The table covers 7 crystals of space group P4/mmm. For each one it lists the elastic constant C12, elastic constant C13 and maximum zone-centre phonon frequency without LO shift, as calculated in UPET 0.3.1 with PET-MAD-S 1.6.

| crystal | C12 (GPa) | C13 (GPa) | max. phonon at Γ, no LO shift (cm⁻¹) |
|---|---|---|---|
| InPt6P | 188 | 167.50 | 184.1 |
| TiAgRu2 | 137 | 139.55 | 244.8 |
| CdHgTeS | 53 | 42.54 | 164.3 |
| TiAl6W | 123 | 41.27 | 381.8 |
| AlTlAs2 | 40 | 33.58 | 248.9 |
| RbBr2F | 10 | 8.19 | 287.6 |
| MoTe2O9 | 5 | 7.60 | 929.6 |

The highest elastic constant C12 in the table belongs to InPt6P, at 188 GPa, and the lowest to MoTe2O9, at 5 GPa. On the whole, elastic constant C12 and elastic constant C13 move in the same direction here. Crystals with a higher elastic constant C12 mostly show a higher elastic constant C13. A counterexample is TiAl6W, which has a higher elastic constant C12 than CdHgTeS (123 GPa against 53 GPa) and still an elastic constant C13 that is lower (41.27 GPa against 42.54 GPa).